The table below gives the gap between filled and empty levels, distance to the site's neighbours and change in volume per atom of 6 point defects in crystals that contain oxygen, as calculated with PBE+D3(BJ) in VASP.

| crystal | crystal structure | defect | gap between filled and empty levels (eV) | mean distance to neighbours (Å) | change in volume (%) |
|---|---|---|---|---|---|
| ZnAl2SiO6 | P-3m1 | Ga-doped, cell of 40 atoms | 0.00 | 2.04 | −2.88 |
| V2O5 | Pmmn | 10% N | 0.00 | 1.68 | −2.26 |
| ZnSn2O3 | P2_1/m | Cd-doped, cell of 24 atoms | 0.72 | 2.33 | −1.81 |
| SnPbO2 | P4/nmm | 12.5% N, +1.6% biaxial strain in the (001) plane | 0.00 | 2.29 | −0.90 |
| ZrO2 | CdI2 type | 8.33% N | 0.41 | 2.18 | 0.04 |
| SrH4O3 | Pmc2_1 | Ba-doped, cell of 32 atoms | 4.40 | 3.02 | 3.68 |

As a rule, the distance to the site's neighbours and the gap between filled and empty levels rise together in this table, although individual crystals may depart from this. An exception is found in SnPbO2 with 12.5% N and ZrO2 with 8.33% N. The distance to the site's neighbours of SnPbO2 with 12.5% N is larger (2.29 Å against 2.18 Å), but its gap between filled and empty levels, at 0.00 eV, is smaller than that of ZrO2 with 8.33% N, at 0.41 eV.